## Sheets that contain oxygen, calculated electron affinity, band gap and ionisation energy

Listed below are 9 sheets that contain oxygen together with their electron affinity, band gap and ionisation energy. All values were calculated with HSE06@PBE using GPAW 26.7.0. The calculations were done on structures that had previously been relaxed with r2SCAN+rVV10.

\begin{tabular}{lrrrr}
\hline
crystal & form & electron affinity (eV) & band gap (eV) & ionisation energy (eV) \\
\hline
MgH2O2 & single layer & 0.95 & 4.973 & 5.9 \\
NbSn2BiO6 & single layer & 2.12 & 3.931 & 6.1 \\
CdH2O2 & 3 layers & 2.05 & 3.514 & 5.6 \\
SnPbO2 & 2 layers & 2.75 & 1.973 & 4.7 \\
Hg2MoO4 & single layer & 4.13 & 3.529 & 7.7 \\
GeO & 5 layers & 3.59 & 1.686 & 5.3 \\
B2O3 & 2 layers & 1.58 & 7.119 & 8.7 \\
HfSnO3 & single layer & 1.54 & 4.669 & 6.2 \\
SnPHO3 & single layer & 1.73 & 5.108 & 6.8 \\
\hline
\end{tabular}

In general, the band gap is larger where the ionisation energy is higher. This does not hold for every pair. Hg2MoO4 has a higher ionisation energy than MgH2O2 (7.7 eV against 5.9 eV), but a smaller band gap (3.529 eV against 4.973 eV). Of all crystals in the table, SnPbO2 has the lowest ionisation energy (4.7 eV) and B2O3 the highest (8.7 eV).